So far, 6 crystals of space group I-4m2 have been calculated with LDA in FLEUR, and their band gaps are listed in the table. Before these calculations, all structures were relaxed with PBEsol. As for the mean atomic mass, it is given by the formula rather than computed.

| crystal | band gap (eV) | mean atomic mass (u) |
|---|---|---|
| Cd3SeS2 | 0.623 | 80 |
| Al2GaAs3 | 1.103 | 58 |
| TiSi | 0.000 | 38 |
| Al2GaP3 | 1.452 | 36 |
| Mg3SeS2 | 2.753 | 36 |
| Al2GaN3 | 3.185 | 28 |

- At 3.185 eV, the band gap of Al2GaN3 is the largest in the set, while TiSi comes lowest with 0.000 eV.
- Looking across the table, band gap tends to fall as mean atomic mass rises, although the trend is not strict.
- Against this trend, Cd3SeS2 has a higher mean atomic mass than TiSi (80 u and 38 u), but its band gap of 0.623 eV is larger than the 0.000 eV of TiSi.
- For Al2GaN3 3.185 eV, Al2GaP3 1.452 eV, Al2GaAs3 1.103 eV, the band gap decreases steadily as one element moves down its group.